Below are 10 crystals of space group P2/m with their lattice parameter c, band gap, mean nearest-neighbour distance and formation energy. Each value was calculated in the unnamed code with r2SCAN+D3(BJ)-ATM.

| crystal | c (Å) | band gap (eV) | mean nearest-neighbour distance (Å) | formation energy (eV/atom) |
|---|---|---|---|---|
| TaPBr8 | 6.6520 | 0.41 | 2.482 | -0.83 |
| HfPtSe2S2 | 6.0817 | 0.77 | 2.483 | -1.04 |
| TaSnS4 | 6.4729 | 0.00 | 2.486 | -0.88 |
| ZrPtSe2S2 | 6.0535 | 0.69 | 2.491 | -1.03 |
| NbSnS4 | 6.4413 | 0.00 | 2.495 | -0.85 |
| TaAsBr8 | 6.7057 | 0.57 | 2.510 | -0.91 |
| ZrHfS4 | 6.3290 | 1.26 | 2.545 | -1.88 |
| TaSbBr8 | 6.7679 | 0.48 | 2.555 | -1.01 |
| TaBiBr8 | 6.8056 | 0.75 | 2.577 | -1.07 |
| Ta5Nb | 8.0814 | 0.00 | 2.842 | 0.00 |

As a rule of thumb, a larger band gap comes with a lower formation energy in this table. Some crystals do not follow it. TaPBr8 is an exception. Its band gap is larger than that of TaSnS4 (0.41 eV against 0.00 eV). Yet its formation energy is higher: -0.83 eV/atom against -0.88 eV/atom.